# Calculated net spin moments per atom of crystals of space group Pm-3m that contain nitrogen

The table lists the net spin moments per atom of 8 crystals of space group Pm-3m that contain nitrogen, calculated with PBE in GPAW. The geometries were taken from an earlier relaxation with PBEsol. Only the chemical formula is needed for the mean atomic mass, so it is not a result of the calculations.

```
crystal  net moment per atom (μB)  mean atomic mass (u)
Ni4N                         0.27                 49.76
Ti3CrN4                      0.29                 31.45
Mn3GaN                       0.55                 49.71
Mn3ZnN                       0.75                 48.84
VCo3N                        0.92                 48.35
Mn3CuN                       0.99                 48.47
Fe4N                         1.67                 47.48
Mn3PdN                       1.74                 57.05
```

The mean atomic mass does not follow the net spin moment per atom in any clear way here. Of the crystals listed, Mn3PdN has the largest net spin moment per atom (1.74 μB) and Ni4N the smallest (0.27 μB).